Values: density of states near the Fermi level, Fermi velocity and volume per atom of 8 crystals of three elements, obtained from r2SCAN calculations run in VASP 6.6.1. The column of mean atomic mass is taken from the formula alone.

```json
[
  {"crystal": "TaVW2", "structure": "Pmmm", "DOS within 0.2 eV of the Fermi level (states/eV per atom)": 0.90, "mean Fermi velocity (×10⁵ m/s)": 5.0, "mean atomic mass (u)": 149.9, "volume per atom (Å³)": 15.77},
  {"crystal": "W2GeC", "structure": "R-3m", "DOS within 0.2 eV of the Fermi level (states/eV per atom)": 0.54, "mean Fermi velocity (×10⁵ m/s)": 4.6, "mean atomic mass (u)": 113.1, "volume per atom (Å³)": 13.50},
  {"crystal": "NbCo2Pt", "structure": "P4/mmm", "DOS within 0.2 eV of the Fermi level (states/eV per atom)": 0.32, "mean Fermi velocity (×10⁵ m/s)": 3.7, "mean atomic mass (u)": 101.5, "volume per atom (Å³)": 13.18},
  {"crystal": "TiNbGe2", "structure": "Cmmm", "DOS within 0.2 eV of the Fermi level (states/eV per atom)": 0.49, "mean Fermi velocity (×10⁵ m/s)": 4.4, "mean atomic mass (u)": 71.5, "volume per atom (Å³)": 16.40},
  {"crystal": "AlBSb2", "structure": "Cm", "DOS within 0.2 eV of the Fermi level (states/eV per atom)": 0.33, "mean Fermi velocity (×10⁵ m/s)": 8.1, "mean atomic mass (u)": 70.3, "volume per atom (Å³)": 20.01},
  {"crystal": "ZrGaCo2", "structure": "Heusler", "DOS within 0.2 eV of the Fermi level (states/eV per atom)": 0.35, "mean Fermi velocity (×10⁵ m/s)": 4.0, "mean atomic mass (u)": 69.7, "volume per atom (Å³)": 13.68},
  {"crystal": "TiVSi2", "structure": "Pmm2", "DOS within 0.2 eV of the Fermi level (states/eV per atom)": 0.55, "mean Fermi velocity (×10⁵ m/s)": 4.9, "mean atomic mass (u)": 38.7, "volume per atom (Å³)": 13.61},
  {"crystal": "LiTiO2", "structure": "R3m", "DOS within 0.2 eV of the Fermi level (states/eV per atom)": 0.39, "mean Fermi velocity (×10⁵ m/s)": 3.9, "mean atomic mass (u)": 21.7, "volume per atom (Å³)": 9.29}
]
```

Broadly, Fermi velocity and volume per atom rise together, so a higher Fermi velocity usually means a larger volume per atom. The trend fails for W2GeC against ZrGaCo2. With the higher Fermi velocity (4.6 ×10⁵ m/s against 4.0 ×10⁵ m/s), W2GeC has the smaller volume per atom (13.50 Å³ against 13.68 Å³).